**Crystals of two elements, band gaps**

This entry collects band gaps of 9 crystals of two elements. We calculated everything with PBE, using VASP. The structures used here were relaxed with r2SCAN first. Mean atomic mass comes straight from the formula, not from the calculations.

```
crystal  structure  band gap (eV)  mean atomic mass (u)
La2O3         Ia-3          3.542                 65.16
Nb2O5         P2/m          1.702                 37.97
Sn3N4        Fd-3m          0.499                 58.88
Y2O3      P4_2/mcm          0.581                 45.16
SiO2          Pbcn          5.790                 20.03
SiO2        rutile          5.543                 20.03
Zr3C        P6_322          0.000                 71.42
Li13Sn5      P-3m1          0.000                 37.99
AuPd          Imma          0.000                151.69
```

- Splitting the table: the 5 crystals that contain oxygen average 3.432 eV in band gap, the rest 0.125 eV.
- There is a general tendency for a larger band gap to come with a lower mean atomic mass.
- La2O3 and Li13Sn5 don't fit this. The band gap of La2O3 is larger (3.542 eV vs. 0.000 eV), but its mean atomic mass of 65.16 u is higher than the 37.99 u of Li13Sn5.

With PBE, calculated band gaps usually come out smaller than the measured values.